This exercise uses calculated data for 14 crystals that contain germanium. The table gives density and volume per atom, obtained with PBE in the unnamed code. The calculations do not produce the mean atomic mass. That value is fixed by the composition of each crystal.

| crystal | density (g/cm³) | mean atomic mass (u) | volume per atom (Å³) |
|---|---|---|---|
| Pt3Ge2 (P-6m2) | 13.99 | 146.10 | 17.3 |
| HgRu2Ge2 (I4/mmm) | 10.75 | 109.60 | 16.9 |
| Ge2Sb (antifluorite) | 5.54 | 89.01 | 26.7 |
| Y3Ge (Cu3Au type) | 5.45 | 84.84 | 25.9 |
| Ge2Sb2S (Cmmm) | 5.71 | 84.17 | 24.5 |
| GeBr (NiAs type) | 4.51 | 76.27 | 28.1 |
| TiMoGe4 (P4/mmm) | 7.61 | 72.39 | 15.8 |
| SiGe7 (R-3m) | 4.76 | 67.06 | 23.4 |
| SiGe7 (P-43m) | 4.80 | 67.06 | 23.2 |
| Na3YbGeSe (P4mm) | 3.65 | 65.60 | 29.9 |
| Sc2GeSe (Pmmm) | 2.92 | 60.38 | 34.3 |
| GeN (Cmcm) | 6.15 | 43.32 | 11.7 |
| Na2GeO2 (Cmcm) | 3.17 | 30.12 | 15.8 |
| MgBe3Ge (P6/mmm) | 2.08 | 24.79 | 19.8 |

For Pt3Ge2 the density is 13.99 g/cm³, the highest value in the table. For MgBe3Ge it is 2.08 g/cm³, the lowest value. Next we compare the density with the mean atomic mass. Crystals with a higher density mostly have a higher mean atomic mass as well. GeN and GeBr run against this tendency. Although GeN has the higher density (6.15 g/cm³, compared with 4.51 g/cm³ for GeBr), its mean atomic mass of 43.32 u is lower than the 76.27 u of GeBr. The density of a crystal is its mean atomic mass divided by its volume per atom. For GeBr the mean atomic mass is the larger one. Its volume per atom, however, is 28.1 Å³, compared with 11.7 Å³ for GeN. This larger volume makes GeBr the less dense of the two.